The table lists the band gap, density and volume per atom of 16 crystals that contain silicon, calculated with r2SCAN+D3(BJ)-ATM in the unnamed code.

```
crystal,structure,band gap (eV),density (g/cm³),volume per atom (Å³)
Si2CO6,C222,6.70,2.65,11.450
KSi2BO6,P2_12_12_1,6.25,2.78,12.089
MgSiO3,Cmcm,6.12,4.13,8.066
TiSi3O8,P-4m2,4.73,1.94,18.528
SiGeO4,Cmmm,4.13,5.37,8.486
ZrSi3O8,Cmmm,3.55,4.68,8.965
MgSiN2,P3m1,2.21,3.11,10.722
ZrSiO4,Cmmm,1.96,4.95,10.244
ZrSi3O8,P2/m,1.75,4.70,8.935
SiSeS,P3m1,1.01,3.85,20.004
WSiC2,P3m1,0.00,8.53,11.483
TiNbSi3Ge,C222,0.00,5.67,14.524
ZrTiSi3Ge,C222,0.00,5.26,15.574
Pt8SiGe3,P4/mmm,0.00,15.44,16.195
HfTiSi3Ge,C2,0.00,6.94,15.290
W2MoSiGe5,C2,0.00,10.78,14.625
```

In general, where the density is higher, the band gap is smaller. Compare SiGeO4 and SiSeS. The density of SiGeO4 is higher, 5.37 g/cm³ against 3.85 g/cm³, yet its band gap of 4.13 eV is larger than the 1.01 eV of SiSeS. Averaged over the 8 crystals that contain oxygen, the band gap is 4.40 eV. The other crystals average 0.40 eV.